## Crystals of space group R-3m that contain tellurium: density, formation energy and lattice parameter a

The density, formation energy and lattice parameter a given here for 15 crystals of space group R-3m that contain tellurium are computed values. They come from rev-vdW-DF2 calculations carried out with VASP. The mean atomic mass is derived from the formula of each crystal. It is not an output of the calculations.

```
crystal,mean atomic mass (u),density (g/cm³),formation energy (eV/atom),a (Å)
Sc2Te2S,75.43,4.962,-1.460,3.8796
Cd2TeSe,107.85,7.006,-0.366,4.1379
Bi2Te2Se,150.43,7.623,-0.299,4.3310
InTe,121.21,5.545,-0.283,4.3529
PdTe,117.01,8.535,-0.278,4.0187
Bi4Te5Se,155.29,7.640,-0.262,4.3771
SnTe,123.16,6.097,-0.247,4.3470
Ga2Te2Se,94.72,6.282,-0.221,3.9995
ZnBi2Te4,141.96,7.491,-0.209,4.3289
SnSb2Te4,124.66,6.350,-0.180,4.3684
Sb4Te5Se,120.40,6.301,-0.160,4.2737
MnBi2Te4,140.47,7.386,-0.151,4.3173
GeBi2Te2S2,115.70,7.093,-0.094,4.1033
GeSb2Te2S2,90.78,5.840,-0.085,4.0656
CoBi2Te4,141.04,8.070,-0.060,4.1412
```

Sorting by mean atomic mass roughly sorts the crystals by lattice parameter a as well. Where the mean atomic mass is higher, the lattice parameter a is usually larger. CoBi2Te4 and InTe run against this trend. CoBi2Te4 has the higher mean atomic mass (141.04 u against 121.21 u). Yet its lattice parameter a is smaller, at 4.1412 Å against 4.3529 Å.